## Calculated density of states near the Fermi level and change in volume per atom for tellurium-doped crystals

For 9 tellurium-doped crystals we calculated the density of states near the Fermi level and change in volume per atom with PBE, using the unnamed plane-wave code, and the results are collected in the table below.

| crystal | crystal structure | defect | DOS within 0.4 eV of the Fermi level (states/eV per atom) | change in volume (%) |
|---|---|---|---|---|
| Mn2P | P-62m | Te-doped, cell of 27 atoms | 0.87 | 4.1 |
| Sc8P3I3 | C2/m | Te-doped, cell of 28 atoms | 0.78 | -0.1 |
| GaInP2 | C2/m | Te-doped, cell of 36 atoms | 0.45 | 2.4 |
| YPd3I2N2 | Cc | Te-doped, cell of 32 atoms | 0.42 | -0.3 |
| Sn4As3P | Pm-3m | Te-doped, cell of 32 atoms | 0.38 | 2.4 |
| Al5GaAs2P4 | Cm | Te-doped, cell of 36 atoms | 0.21 | 2.5 |
| GaInSbP | P3m1 | Te-doped, +2% biaxial strain in the (0001) plane, cell of 36 atoms | 0.19 | 0.4 |
| CuAsS | Pnma | Te-doped, cell of 24 atoms | 0.13 | 3.2 |
| Ga4In2Sb5P | Pm | Te-doped, cell of 24 atoms | 0.13 | 1.2 |

We see no clear connection between the density of states near the Fermi level and the change in volume per atom among these crystals. The largest change in volume per atom in the table belongs to Te-doped Mn2P, at 4.1 %, while Te-doped YPd3I2N2 has the smallest, at -0.3 %.